These 14 point defects in crystals that contain phosphorus are listed with their change in volume per atom and distance to the site's neighbours, which we calculated with PBE in VASP 6.6.1.

| crystal | crystal structure | defect | change in volume (%) | mean distance to neighbours (Å) |
|---|---|---|---|---|
| AlGa3P4 | Amm2 | N-doped, cell of 32 atoms | -3.245 | 2.077 |
| GaB2P3 | Cmc2_1 | Zn-doped, cell of 24 atoms | -1.081 | 2.304 |
| Ga6AsP5 | Pm | Al-doped, cell of 24 atoms | 0.032 | 2.405 |
| In4AsP3 | R3m | Ga-doped, cell of 32 atoms | -1.375 | 2.455 |
| Al3InAs3P | R3m | S-doped, cell of 48 atoms | -0.040 | 2.489 |
| Al3GaP4 | P-43m | Hg-doped, cell of 32 atoms | 1.239 | 2.543 |
| AlInSbP | P3m1 | 11.1% Si | 0.303 | 2.550 |
| Al2In2SbAs2P | Pm | 25% Si | -0.452 | 2.563 |
| AlGa5As2P4 | P3m1 | Hg-doped, cell of 36 atoms | 1.041 | 2.564 |
| GaInSbP | Pmm2 | 12.5% Hf | 0.353 | 2.665 |
| MgCuP | Pnma | 12.5% Se | 2.832 | 2.761 |
| Hg2PI | R3m | 14.3% Se | 1.583 | 2.806 |
| Ga5Sb2As2P | Imm2 | 20% Pb | 7.813 | 2.934 |
| In6Sb5P | P-3m1 | 20% Sn | 0.399 | 3.143 |

Sort by distance to the site's neighbours and the change in volume per atom mostly climbs along, though a few crystals step out of line. The trend fails for GaInSbP with 12.5% Hf and Hg-doped Al3GaP4. GaInSbP with 12.5% Hf leads in distance to the site's neighbours, 2.665 Å to 2.543 Å, and yet its change in volume per atom of 0.353 % is smaller than the 1.239 % of Hg-doped Al3GaP4. In6Sb5P with 20% Sn and MgCuP with 12.5% Se likewise go against the tendency. Although In6Sb5P with 20% Sn has a larger distance to the site's neighbours than MgCuP with 12.5% Se (3.143 Å and 2.761 Å), the change in volume per atom of In6Sb5P with 20% Sn is smaller (0.399 % and 2.832 %).